# Calculated density and mean nearest-neighbour distance of crystals that contain magnesium

Here we give the density and mean nearest-neighbour distance of 10 crystals that contain magnesium. The values come from MACE-MPA-0+D3(BJ) calculations in MACE. The calculations do not give the mean atomic mass. We obtain it from the formula.

| crystal | structure | density (g/cm³) | mean atomic mass (u) | mean nearest-neighbour distance (Å) |
|---|---|---|---|---|
| MgSc2SiO6 | P-6m2 | 3.7 | 24 | 1.88 |
| Mg3CdO4 | Pm-3m | 4.9 | 31 | 2.20 |
| SrMg2CO | P3m1 | 3.6 | 33 | 2.29 |
| Mg2GeSnO6 | R3 | 5.3 | 34 | 1.96 |
| MgGeP2 | I-42d | 3.1 | 40 | 2.37 |
| Mg2Al2Te2S3 | P-3m1 | 3.5 | 50 | 2.42 |
| MgAg2GeS4 | Ama2 | 4.2 | 55 | 2.32 |
| Mg3Zn3Se5O | R32 | 4.5 | 57 | 2.32 |
| Mg2ZnHgTe2S2 | Cm | 4.9 | 79 | 2.52 |
| MgZn2Te3 | P3m1 | 4.9 | 90 | 2.68 |

- The mean nearest-neighbour distance ranges from 1.88 Å for MgSc2SiO6 to 2.68 Å for MgZn2Te3.
- The mean atomic mass and the mean nearest-neighbour distance tend to rise together. A higher mean atomic mass usually comes with a larger mean nearest-neighbour distance.
- Compare Mg3Zn3Se5O and Mg2Al2Te2S3: mean atomic mass 57 u and 50 u, mean nearest-neighbour distance 2.32 Å and 2.42 Å. Here the crystal with the higher mean atomic mass has the smaller mean nearest-neighbour distance, against the trend.